**Computed distance to the site's neighbours, change in volume per atom and substitution energy of point defects in crystals that contain tin**

For each of 14 point defects in crystals that contain tin, the table gives the distance to the site's neighbours, change in volume per atom and substitution energy as calculated with PET-MAD-S 1.6 in UPET.

| crystal | crystal structure | defect | mean distance to neighbours (Å) | change in volume (%) | substitution energy (eV) |
|---|---|---|---|---|---|
| SnTe | rock salt | Se-doped, cell of 32 atoms | 3.14 | -0.2 | -0.21 |
| Zr6AlSn | Pm-3 | Ge-doped, cell of 32 atoms | 3.11 | -0.4 | -0.52 |
| In2Ag3Sn | P4/mmm | Hg-doped, cell of 24 atoms | 3.07 | -0.2 | 0.16 |
| CuAuSn2 | P-6m2 | Bi-doped, cell of 32 atoms | 2.93 | 0.8 | 0.34 |
| Ta6SnPb | Pm-3 | Ga-doped, cell of 32 atoms | 2.88 | -1.3 | -1.42 |
| Sn4As3 | R-3m | Si-doped, cell of 28 atoms | 2.82 | -0.9 | 0.91 |
| Cu5AgSn2 | Pmm2 | Li-doped, cell of 32 atoms | 2.82 | -0.9 | -0.82 |
| ZnAu2SnTe4 | I-42m | In-doped, cell of 32 atoms | 2.81 | -0.5 | -0.69 |
| Si8Ge3Sn | P3m1 | Sb-doped, cell of 36 atoms | 2.62 | 1.8 | 0.64 |
| SiSn | Cm | P-doped, cell of 32 atoms | 2.61 | 0.1 | 0.00 |
| Cu2ZnSnS4 | I-42m | Cd-doped, cell of 40 atoms | 2.52 | 2.0 | -0.05 |
| SiGeSn2 | P3m1 | B-doped, cell of 32 atoms | 2.30 | -2.8 | 0.90 |
| Si5SnC6 | R3 | P-doped, cell of 48 atoms | 2.20 | 2.2 | 0.60 |
| HfSn3O8 | P2/m | Ga-doped, cell of 24 atoms | 2.01 | -1.6 | 1.79 |

In this set, P-doped Si5SnC6 has the largest change in volume per atom and B-doped SiGeSn2 the smallest change in volume per atom, with values of 2.2 % and -2.8 %. The substitution energy does not follow the change in volume per atom in any clear way here.

Defect energies are for atoms exchanged with the pure elements, and the defects are neutral.